### Data for films that contain tin: calculated density of states near the Fermi level and surface energy

We calculated the density of states near the Fermi level and surface energy of 9 films that contain tin with PBEsol. The calculations were run in GPAW 26.7.0, and the results are collected in the table below.

```json
[
  {"crystal": "CoCuSn(11-20)", "crystal structure": "P6_3/mmc", "film": "4.2 Å", "DOS within 0.2 eV of the Fermi level (states/eV per atom)": 1.262, "surface energy (J/m²)": 0.92},
  {"crystal": "Fe3Sn(110)", "crystal structure": "Fm-3m", "film": "6.3 Å", "DOS within 0.2 eV of the Fermi level (states/eV per atom)": 0.958, "surface energy (J/m²)": 1.78},
  {"crystal": "MnAl2FeSn2(001)", "crystal structure": "P-4m2", "film": "12.0 Å", "DOS within 0.2 eV of the Fermi level (states/eV per atom)": 0.688, "surface energy (J/m²)": 1.03},
  {"crystal": "NiPdSn2(100)", "crystal structure": "Pmn2_1", "film": "5.8 Å", "DOS within 0.2 eV of the Fermi level (states/eV per atom)": 0.572, "surface energy (J/m²)": 1.28},
  {"crystal": "HgPtSn(110)", "crystal structure": "half-Heusler", "film": "9.1 Å", "DOS within 0.2 eV of the Fermi level (states/eV per atom)": 0.480, "surface energy (J/m²)": 0.84},
  {"crystal": "SiGe3SnPb2C(010)", "crystal structure": "Amm2", "film": "12.4 Å", "DOS within 0.2 eV of the Fermi level (states/eV per atom)": 0.376, "surface energy (J/m²)": 0.82},
  {"crystal": "Mg2Cu2SnSb(100)", "crystal structure": "Pmn2_1", "film": "8.7 Å", "DOS within 0.2 eV of the Fermi level (states/eV per atom)": 0.375, "surface energy (J/m²)": 0.97},
  {"crystal": "Cd2SnTeSe2(11-20)", "crystal structure": "P3m1", "film": "6.3 Å", "DOS within 0.2 eV of the Fermi level (states/eV per atom)": 0.301, "surface energy (J/m²)": 0.54},
  {"crystal": "HfSnSe4(001)", "crystal structure": "I4_1/a", "film": "10.3 Å", "DOS within 0.2 eV of the Fermi level (states/eV per atom)": 0.263, "surface energy (J/m²)": 0.50}
]
```

- The surface energy and the density of states near the Fermi level tend to go together here. Where the surface energy is higher, the density of states near the Fermi level is mostly higher as well.
- One exception is NiPdSn2(100). Its surface energy is higher than that of CoCuSn(11-20) (1.28 J/m² against 0.92 J/m²), yet its density of states near the Fermi level is lower (0.572 states/eV per atom against 1.262 states/eV per atom).
- The density of states near the Fermi level ranges from 0.263 states/eV per atom for HfSnSe4(001) to 1.262 states/eV per atom for CoCuSn(11-20).